Ionisation energy and band gap of single layers

So what we're looking at is ionisation energy and band gap for 10 single layers, all calculated with PBE in PySCF 2.15.1.

```
crystal,ionisation energy (eV),band gap (eV)
BiSbSe3,5.81,0.629
GeSn3Br2N2,5.60,0.788
PtTe2,4.80,0.819
ZrHfSn4S12,6.75,0.964
Bi2S3,6.65,1.077
Sc2Se2S,6.44,1.341
SiPS3,5.66,1.487
GaN,5.28,2.136
AlN,5.33,3.004
ScCl3,8.28,3.859
```

For ionisation energy and band gap, there's no clear pattern across the table. For band gap, the two ends are ScCl3 at 3.859 eV and BiSbSe3 at 0.629 eV.